### The lattice parameter a and product of resistivity and mean free path of crystals of space group Pmmm that contain aluminium from calculation

The table lists the calculated lattice parameter a and product of resistivity and mean free path of 10 crystals of space group Pmmm that contain aluminium, obtained with r2SCAN in the unnamed code.

| crystal | a (Å) | resistivity × mean free path (×10⁻¹⁶ Ω m²) |
|---|---|---|
| Al3Ag | 2.81 | 7.6 |
| Al5Cu | 2.77 | 6.4 |
| TiAl3 | 2.96 | 15.1 |
| Al5Ag | 2.83 | 7.1 |
| Al5Ir | 2.87 | 8.6 |
| TiTaAl2 | 2.83 | 10.5 |
| AlCu3 | 2.72 | 7.5 |
| Al3Ni | 2.78 | 7.6 |
| AlIrWMo | 3.12 | 12.3 |
| Al5Ru | 3.00 | 10.2 |

In the table, the largest lattice parameter a belongs to AlIrWMo (3.12 Å) and the smallest lattice parameter a to AlCu3 (2.72 Å). A larger lattice parameter a mostly goes with a larger product of resistivity and mean free path. One exception is Al5Ag, whose lattice parameter a (2.83 Å) is larger than that of Al3Ni (2.78 Å) while its product of resistivity and mean free path (7.1 ×10⁻¹⁶ Ω m²) is smaller than that of Al3Ni (7.6 ×10⁻¹⁶ Ω m²).